We calculated the maximum atomic spin moment and distance to the site's neighbours of 8 point defects in crystals that contain nickel with PBE, using the unnamed code, and list them in the table.

```json
[
  {"crystal": "Rb2NiTe2", "crystal structure": "Immm", "defect": "Bi-doped, cell of 35 atoms", "max. spin moment of an atom (μB)": 0.263, "mean distance to neighbours (Å)": 2.6216},
  {"crystal": "NiAgO2", "crystal structure": "R-3m", "defect": "25% Ge", "max. spin moment of an atom (μB)": 1.032, "mean distance to neighbours (Å)": 1.9383},
  {"crystal": "Ni3W4", "crystal structure": "Fmm2", "defect": "6.25% Mn", "max. spin moment of an atom (μB)": 2.324, "mean distance to neighbours (Å)": 2.7443},
  {"crystal": "Fe2CoNi2", "crystal structure": "Cm", "defect": "16.7% Mn", "max. spin moment of an atom (μB)": 3.000, "mean distance to neighbours (Å)": 2.5536},
  {"crystal": "Rb4Ni3Pd3S8", "crystal structure": "C2", "defect": "Cr-doped, cell of 36 atoms", "max. spin moment of an atom (μB)": 3.093, "mean distance to neighbours (Å)": 2.3736},
  {"crystal": "Ni", "crystal structure": "fcc", "defect": "Mn-doped, cell of 27 atoms", "max. spin moment of an atom (μB)": 3.096, "mean distance to neighbours (Å)": 2.4949},
  {"crystal": "MnFeNiPt", "crystal structure": "Pmm2", "defect": "Pb-doped, cell of 32 atoms", "max. spin moment of an atom (μB)": 3.425, "mean distance to neighbours (Å)": 2.7764},
  {"crystal": "FeNi5O6", "crystal structure": "C2/m", "defect": "Cu-doped, cell of 24 atoms", "max. spin moment of an atom (μB)": 3.601, "mean distance to neighbours (Å)": 2.1900}
]
```

Of the crystals in the table, Cu-doped FeNi5O6 has the largest maximum atomic spin moment, at 3.601 μB, while Bi-doped Rb2NiTe2 has the smallest, at 0.263 μB. In this table, the distance to the site's neighbours and the maximum atomic spin moment show no clear relation to each other. Averaged over the 3 crystals that contain iron, the maximum atomic spin moment comes to 3.342 μB. For the remaining crystals the mean is 1.962 μB.